Here 8 crystals of two elements are set out with their volume per atom and maximum zone-centre phonon frequency without LO shift. None of these figures is measured: each was computed with PBEsol+SOC in VASP.

| crystal | volume per atom (Å³) | max. phonon at Γ, no LO shift (cm⁻¹) |
|---|---|---|
| Sn2C (antifluorite) | 20.4 | 122.7 |
| SiC (P-6m2) | 10.9 | 887.8 |
| Cu2C (antifluorite) | 9.9 | 357.4 |
| VMo (CsCl type) | 14.0 | 300.1 |
| Mg2C (antifluorite) | 13.3 | 406.1 |
| SiGe (P-6m2) | 21.5 | 461.9 |
| SiSn (P-6m2) | 27.1 | 435.9 |
| Ca2C (antifluorite) | 19.9 | 258.4 |

Looking down the maximum zone-centre phonon frequency without LO shift column, the values run from 122.7 cm⁻¹ for Sn2C up to 887.8 cm⁻¹ for SiC. In this table there is no clear relation between the volume per atom and the maximum zone-centre phonon frequency without LO shift.